Using UPET 0.3.1 at the PET-OMAD-S level, we calculated the density and volume per atom of 13 crystals of space group I-4. The table summarizes the results. A note on the mass column. No calculation is needed for it. It comes from the chemical formula alone.

| crystal | density (g/cm³) | volume per atom (Å³) | mean atomic mass (u) |
|---|---|---|---|
| V4Ge5Sn | 6.5 | 17.580 | 68.6 |
| In2CuAgTe4 | 6.0 | 31.417 | 113.9 |
| GaAuSiSe4 | 6.0 | 24.214 | 87.2 |
| ZnCu2SiSe4 | 5.4 | 20.732 | 67.1 |
| GaIn2SbAs4 | 5.3 | 28.216 | 90.1 |
| SiGe2SnN4 | 5.2 | 13.803 | 43.5 |
| SnPbS4 | 4.6 | 27.529 | 75.7 |
| Al2CdSe4 | 4.5 | 25.296 | 68.9 |
| MgGa2SiAs4 | 4.4 | 23.114 | 61.4 |
| Zn2SiSnP4 | 4.1 | 20.437 | 50.2 |
| Al4SbAs2P | 3.6 | 23.634 | 51.3 |
| Si9Pb | 3.6 | 21.462 | 46.0 |
| GeSnS4 | 3.5 | 25.526 | 53.3 |

Now compare mean atomic mass and volume per atom. Crystals with a higher mean atomic mass mostly have a larger volume per atom as well. This is a tendency, not a strict rule. Here is a case that breaks the rule. V4Ge5Sn has a mean atomic mass of 68.6 u, Al4SbAs2P one of 51.3 u. So the mean atomic mass is higher for V4Ge5Sn. Its volume per atom is 17.580 Å³, though, and that is smaller than 23.634 Å³ for Al4SbAs2P. Which crystal has the largest volume per atom? It is In2CuAgTe4, at 31.417 Å³. The smallest belongs to SiGe2SnN4, at 13.803 Å³.